## Ionisation energy, electron affinity and minimum direct gap for films that contain mercury

Below are 8 films that contain mercury with their ionisation energy, electron affinity and minimum direct gap. Each value was computed in VASP 6.6.1 at the r2SCAN+rVV10 level. Structures come from an earlier relaxation with r2SCAN.

<table>
<tr><th>crystal</th><th>crystal structure</th><th>film</th><th>ionisation energy (eV)</th><th>electron affinity (eV)</th><th>minimum direct gap (eV)</th></tr>
<tr><td>KHgS(001)</td><td>C2/m</td><td>14.2 Å</td><td>3.2</td><td>1.903</td><td>1.46</td></tr>
<tr><td>MgBeHgS3(11-20)</td><td>P3m1</td><td>7.7 Å</td><td>6.0</td><td>3.757</td><td>2.29</td></tr>
<tr><td>ZnHg2Te3(010)</td><td>Imm2</td><td>6.9 Å</td><td>5.2</td><td>3.949</td><td>1.27</td></tr>
<tr><td>MgHg2Te3(100)</td><td>I-4m2</td><td>9.2 Å</td><td>5.4</td><td>4.155</td><td>1.28</td></tr>
<tr><td>Hg2TeSe(11-20)</td><td>R3m</td><td>9.1 Å</td><td>5.3</td><td>4.451</td><td>0.87</td></tr>
<tr><td>Cd2HgTe2S(010)</td><td>Imm2</td><td>8.9 Å</td><td>5.5</td><td>4.516</td><td>1.01</td></tr>
<tr><td>HgSe(110)</td><td>zinc blende</td><td>17.4 Å</td><td>5.5</td><td>5.187</td><td>0.30</td></tr>
<tr><td>HgS(110)</td><td>zinc blende</td><td>16.7 Å</td><td>5.8</td><td>5.261</td><td>0.49</td></tr>
</table>

A larger electron affinity usually goes with a smaller minimum direct gap in this table. Not all pairs follow the trend. MgBeHgS3(11-20) has a larger electron affinity than KHgS(001) (3.757 eV vs. 1.903 eV). Its minimum direct gap is larger, though: 2.29 eV vs. 1.46 eV. Of all entries, MgBeHgS3(11-20) shows the largest minimum direct gap, 2.29 eV. At the other end is HgSe(110), with 0.30 eV.